The Fermi velocity, density of states near the Fermi level, formation energy and density of 6 crystals of space group R-3m have been calculated with r2SCAN, using VASP 6.6.1. The results are collected in the following table.

```
crystal,mean Fermi velocity (×10⁵ m/s),DOS within 0.2 eV of the Fermi level (states/eV per atom),formation energy (eV/atom),density (g/cm³)
Ru2BC,4.837,0.4,0.474,9.267
CuAuBr2,2.514,0.2,-0.094,8.157
GaHgSe2,11.167,0.2,-0.325,8.122
Zn2BiBr,8.470,0.3,-0.122,7.016
Nb2AlC,4.221,0.6,-0.517,6.308
NaHgBr2,1.789,1.0,-0.995,5.576
```

Where the formation energy is higher, the density is mostly higher too. This tendency is not followed by Zn2BiBr and GaHgSe2. Although Zn2BiBr has the higher formation energy (−0.122 eV/atom, compared with −0.325 eV/atom for GaHgSe2), its density of 7.016 g/cm³ is lower than the 8.122 g/cm³ of GaHgSe2. For Ru2BC a density of 9.267 g/cm³ was obtained, the highest in the set, and for NaHgBr2 one of 5.576 g/cm³, the lowest.